**Calculated band gap and effective hole mass of crystals that contain nitrogen**

This table holds calculated band gap and effective hole mass for 16 crystals that contain nitrogen. The calculations used PBE and were run in ABINIT. With PBE, the calculated band gaps are usually below the measured ones.

```
crystal             band gap (eV)  hole mass (mₑ)
Al3BN4 (P3m1)                4.21            0.77
Al5Ga2BN8 (P3m1)             2.95            0.73
Zr3Si3N8 (R3)                2.45            1.97
AlGa2N3 (Cm)                 2.41            0.67
Ba2Hf2N3F3 (P-4m2)           2.24            1.21
Al6P5N (P31m)                1.55            0.43
AlGaInN3 (Cm)                1.27            0.47
Al5GaIn2N8 (P3m1)            0.91            0.78
Y5GaN6 (P3m1)                0.88            0.29
ScGaIn2N4 (P3m1)             0.82            0.65
InBN2 (P3m1)                 0.80            0.36
Ga6P5N (C222)                0.76            0.20
Sc2ZrS2N2 (P-6m2)            0.62            0.25
YSc2AlN4 (Cm)                0.46            0.48
Sc2AlN3 (P-3m1)              0.43            0.43
YScAlN3 (P3m1)               0.37            0.42
```

In most cases, the crystal with the larger effective hole mass also has the larger band gap. YSc2AlN4 and Y5GaN6 go against this tendency. YSc2AlN4 has the larger effective hole mass of the two (0.48 mₑ against 0.29 mₑ). Yet its band gap is smaller: 0.46 eV against 0.88 eV. Zr3Si3N8 and Ga6P5N mark the two ends of the effective hole mass range. The value is 1.97 mₑ for Zr3Si3N8 and 0.20 mₑ for Ga6P5N.